### Results for films with (11-20) faces, surface energy, mean nearest-neighbour distance and density of states near the Fermi level

This log entry collects the surface energy, mean nearest-neighbour distance and density of states near the Fermi level of 11 films with (11-20) faces, calculated at the PBEsol level in GPAW 26.7.0.

| crystal | crystal structure | film | surface energy (J/m²) | mean nearest-neighbour distance (Å) | DOS within 0.2 eV of the Fermi level (states/eV per atom) |
|---|---|---|---|---|---|
| SiGeC(11-20) | P3m1 | 8.3 Å | 1.111 | 1.9667 | 0.26 |
| LiCdSn(11-20) | P6_3/mmc | 9.6 Å | 0.521 | 2.8716 | 0.34 |
| Li2AlGa2As(11-20) | P3m1 | 6.4 Å | 0.718 | 2.6439 | 0.37 |
| Ga3InC3(11-20) | P-6m2 | 5.2 Å | 1.572 | 2.0193 | 0.43 |
| ZnAl4Pd(11-20) | R-3m | 8.3 Å | 1.296 | 2.5143 | 0.44 |
| BaSi2(11-20) | P6/mmm | 6.1 Å | 0.607 | 2.7410 | 0.48 |
| NiRuGe4(11-20) | R-3m | 6.1 Å | 1.118 | 2.4369 | 0.51 |
| SrMn2As2(11-20) | P-3m1 | 7.9 Å | 0.918 | 2.4988 | 0.66 |
| Co2NiSiGe(11-20) | P3m1 | 3.8 Å | 1.908 | 2.3074 | 1.05 |
| Ti2SiGe(11-20) | P-6m2 | 7.0 Å | 1.713 | 2.4436 | 1.07 |
| RhRu(11-20) | WC type | 6.7 Å | 3.292 | 2.5689 | 1.50 |

The highest density of states near the Fermi level in the table belongs to RhRu(11-20) (1.50 states/eV per atom), the lowest density of states near the Fermi level to SiGeC(11-20) (0.26 states/eV per atom). On the whole, surface energy and density of states near the Fermi level rise together. Where the surface energy is higher, the density of states near the Fermi level is mostly higher too. An exception is Ga3InC3(11-20) against SrMn2As2(11-20). Its surface energy is higher (1.572 J/m² against 0.918 J/m²), yet its density of states near the Fermi level is lower (0.43 states/eV per atom against 0.66 states/eV per atom).